A table of crystals that contain nickel with their elastic constant C11, density and Poisson's ratio

We calculated the elastic constant C11, density and Poisson's ratio of 13 crystals that contain nickel with SevenNet-l3i5 in SevenNet 0.13.0, and the table collects the results.

| crystal | structure | C11 (GPa) | density (g/cm³) | Poisson's ratio |
|---|---|---|---|---|
| NiCuIrRu | P4mm | 403.34 | 13.305 | 0.348 |
| Ni2Pd | P-6m2 | 268.57 | 9.873 | 0.359 |
| InNi3 | I4/mmm | 202.62 | 9.289 | 0.357 |
| ZrNi3 | Cu3Au type | 260.26 | 8.439 | 0.358 |
| MgGa3Ni4 | R-3m | 191.09 | 7.664 | 0.437 |
| NiB | CsCl type | 370.04 | 7.552 | 0.471 |
| V6NiSn | Pm-3 | 185.41 | 7.162 | 0.395 |
| Zr6NiGe2 | P-62m | 178.65 | 6.955 | 0.365 |
| NiPtRu2Si8 | R3m | 166.74 | 6.357 | 0.443 |
| SrZrNi4Si4 | P4mm | 167.81 | 5.883 | 0.333 |
| Ti2Ni | antifluorite | 125.65 | 5.181 | 0.432 |
| Co2NiRuSi8 | P4/mmm | 196.25 | 5.163 | 0.429 |
| TiAl2Ni | P3m1 | 116.10 | 4.474 | 0.407 |

The elastic constant C11 and the density tend to rise together: a higher elastic constant C11 usually means a higher density. For NiB and InNi3, the elastic constant C11 is 370.04 GPa and 202.62 GPa, and the density is 7.552 g/cm³ and 9.289 g/cm³. Here the crystal with the higher elastic constant C11 has the lower density, against the tendency.